## Calculated lattice parameter a and lattice parameter b of crystals of space group P-1 that contain oxygen

For 8 crystals of space group P-1 that contain oxygen, the table gives the lattice parameter a and lattice parameter b as calculated with PBE in SIESTA 5.4.2. These results say nothing about whether every crystal here can actually be made. Some exist only on paper.

| crystal | a (Å) | b (Å) |
|---|---|---|
| K2AgAuO4 | 3.9021 | 5.669 |
| Hf2TiNbO8 | 4.8081 | 5.724 |
| MgGe2O5 | 5.1948 | 5.596 |
| CaGe2O5 | 5.5102 | 5.648 |
| Zn2PHO5 | 5.5352 | 5.725 |
| Nb4S5O5 | 5.7146 | 6.062 |
| La4ScIn3O12 | 5.7726 | 5.995 |
| Ta4S5O5 | 5.8521 | 6.009 |

The table shows a tendency for lattice parameter b and lattice parameter a to rise together. Compare K2AgAuO4 with MgGe2O5: K2AgAuO4 has the larger lattice parameter b, 5.669 Å against 5.596 Å, while its lattice parameter a of 3.9021 Å is smaller than the 5.1948 Å of MgGe2O5. The lattice parameter a ranges from 3.9021 Å for K2AgAuO4 to 5.8521 Å for Ta4S5O5.